**Calculated values: lattice parameter a and elastic constant C12 of crystals with the hcp structure**

Below, 9 crystals with the hcp structure with their lattice parameter a and elastic constant C12, each value calculated at the r2SCAN level in VASP 6.6.1.

```
crystal  a (Å)  C12 (GPa)
Co       2.466        219
Ir       2.734        219
Re       2.758        306
Al       2.820         67
Au       2.887        147
Rh       2.707        178
Hf       3.195         74
Sc       3.333         44
Ni       2.443        153
```

In most cases, the crystal with the larger lattice parameter a has the lower elastic constant C12. The tendency breaks for Re and Ni. Although the lattice parameter a of Re (2.758 Å) is larger than that of Ni (2.443 Å), the elastic constant C12 of Re (306 GPa) is higher than that of Ni (153 GPa). Elastic constant C12 ranges from 44 GPa for Sc to 306 GPa for Re.